## On the maximum zone-centre phonon frequency without LO shift, minimum optical phonon frequency and mean nearest-neighbour distance of crystals of three elements

For 6 crystals of three elements, the table gives the maximum zone-centre phonon frequency without LO shift, minimum optical phonon frequency and mean nearest-neighbour distance as calculated with PBE in Quantum ESPRESSO.

| crystal | structure | max. phonon at Γ, no LO shift (cm⁻¹) | min. optical phonon at Γ (cm⁻¹) | mean nearest-neighbour distance (Å) |
|---|---|---|---|---|
| In3BN4 | P3m1 | 1146 | -306 | 1.95 |
| Mg2ZrO4 | spinel | 742 | 154 | 2.02 |
| TaAgO3 | cubic perovskite | 529 | 31 | 2.16 |
| Al3BAs4 | P-43m | 511 | 104 | 2.29 |
| NbAlRu2 | P4/mmm | 360 | 152 | 2.67 |
| PdIrGe | P4/nmm | 271 | 39 | 2.44 |

Crystals with a higher maximum zone-centre phonon frequency without LO shift tend to have a smaller mean nearest-neighbour distance, though not without exception. Compare NbAlRu2 and PdIrGe: the first has the higher maximum zone-centre phonon frequency without LO shift, 360 cm⁻¹ against 271 cm⁻¹, but its mean nearest-neighbour distance is larger, 2.67 Å against 2.44 Å. The mean nearest-neighbour distance ranges from 1.95 Å for In3BN4 to 2.67 Å for NbAlRu2. Negative entries in the table denote imaginary frequencies. Their presence shows that the structure is not stable in this form.